**Crystals of two elements compared by density and mean nearest-neighbour distance**

For this comparison I took 13 crystals of two elements and calculated their density and mean nearest-neighbour distance with HSEsol, using the unnamed plane-wave code. No calculation lies behind the mean atomic mass. The formula fixes it.

| crystal | density (g/cm³) | mean nearest-neighbour distance (Å) | mean atomic mass (u) |
|---|---|---|---|
| Cu3N (ReO3 type) | 6.331 | 1.8861 | 51.16 |
| VO2 (rutile) | 4.829 | 1.8925 | 27.65 |
| NiGe (Pnma) | 8.525 | 2.3030 | 65.66 |
| Cr2Al (I4/mmm) | 6.073 | 2.4088 | 43.66 |
| TaS (NiAs type) | 11.939 | 2.4872 | 106.50 |
| Ti4Al3 (P6/mmm) | 4.109 | 2.5426 | 38.92 |
| CuSn (NiAs type) | 8.322 | 2.5842 | 91.13 |
| Al5Pd (I4/mcm) | 4.031 | 2.5878 | 40.22 |
| V2Sn (I4/mmm) | 8.121 | 2.5939 | 73.53 |
| Ta4Al3 (P6/mmm) | 11.751 | 2.6251 | 114.96 |
| WGe2 (I4/mmm) | 12.450 | 2.6457 | 109.70 |
| Au3Pt2 (R-3m) | 20.389 | 2.8175 | 196.21 |
| AuBi (NiAs type) | 13.637 | 2.8663 | 202.97 |

Crystals with a higher mean atomic mass mostly turn out to have a larger mean nearest-neighbour distance as well. Cu3N and Ti4Al3 break the pattern. With 51.16 u, Cu3N has the higher mean atomic mass (against 38.92 u for Ti4Al3), while its mean nearest-neighbour distance of 1.8861 Å is smaller than the 2.5426 Å of Ti4Al3. NiGe and Al5Pd also go against the trend. With 65.66 u, the mean atomic mass of NiGe is higher than the 40.22 u of Al5Pd, but its mean nearest-neighbour distance is smaller, at 2.3030 Å compared with 2.5878 Å. AuBi has the largest mean nearest-neighbour distance here (2.8663 Å), while Cu3N sits at the other end with 1.8861 Å.